## Crystals of space group P2_1/m that contain tin: band gap and lattice parameter b

Here we look at 6 crystals of space group P2_1/m that contain tin. For each one, the band gap and lattice parameter b were calculated with PBE, using CP2K.

```
crystal   band gap (eV)   b (Å)
GeSn2P4             0.0  4.0778
GeSnO4              0.7  3.9221
CuAg2Sn             0.0  4.6715
Si4Ge3Sn            0.3  4.0526
GeSn2As4            0.0  4.2440
GeSn2N4             0.3  3.3604
```

There is a tendency here: the larger the lattice parameter b, the smaller the band gap. It does not hold for every pair. Not every pair follows this. The band gap of GeSnO4 (0.7 eV) is larger than that of GeSn2N4 (0.3 eV), even though GeSnO4 has a larger lattice parameter b, 3.9221 Å against 3.3604 Å. The series GeSn2N4 3.3604 Å, GeSn2P4 4.0778 Å, GeSn2As4 4.2440 Å changes just one element, going down a group of the periodic table. At each step, the lattice parameter b increases. Two crystals can share nearly the same lattice parameter b and still differ in band gap: GeSn2P4 has 4.0778 Å and 0.0 eV, while Si4Ge3Sn has 4.0526 Å and 0.3 eV. The largest lattice parameter b in this table is that of CuAg2Sn, 4.6715 Å, while the smallest is that of GeSn2N4, 3.3604 Å.